### Calculated density, volume per atom and formation energy for crystals that contain iron

Below are the calculated density, volume per atom and formation energy of 10 crystals that contain iron. The calculations used PBE as implemented in GPAW. The mean atomic mass is not a result of the calculations, but follows directly from the chemical formula.

| crystal | density (g/cm³) | mean atomic mass (u) | volume per atom (Å³) | formation energy (eV/atom) |
|---|---|---|---|---|
| FeAuSe2 (R3m) | 7.04 | 103 | 24.24 | 0.02 |
| Fe3Mo3GeSn (Pm) | 9.08 | 81 | 14.79 | 0.11 |
| FeCo3Se8 (R-3) | 7.23 | 72 | 16.55 | -0.29 |
| Mn3FeGe4 (R3) | 7.97 | 64 | 13.31 | -0.12 |
| FeCo2Ge (Heusler) | 8.63 | 62 | 11.85 | -0.16 |
| FeCu (I4_1/amd) | 8.34 | 60 | 11.89 | 0.17 |
| Fe4As (P-43m) | 6.43 | 60 | 15.40 | 0.75 |
| Fe3Ni5 (Pmm2) | 8.49 | 58 | 11.27 | -0.03 |
| MnFeNi2 (Pmmm) | 7.98 | 57 | 11.87 | 0.00 |
| FeSn2H6 (Fm-3m) | 5.34 | 33 | 10.33 | 0.27 |

In most pairs of crystals, the one with the larger volume per atom also has the higher mean atomic mass. The tendency does not hold for Fe4As and Mn3FeGe4. Although the volume per atom of Fe4As is larger (15.40 Å³ compared with 13.31 Å³), its mean atomic mass of 60 u is lower than the 64 u of Mn3FeGe4. Among these crystals, FeAuSe2 has the largest volume per atom, 24.24 Å³, and FeSn2H6 has the smallest, 10.33 Å³.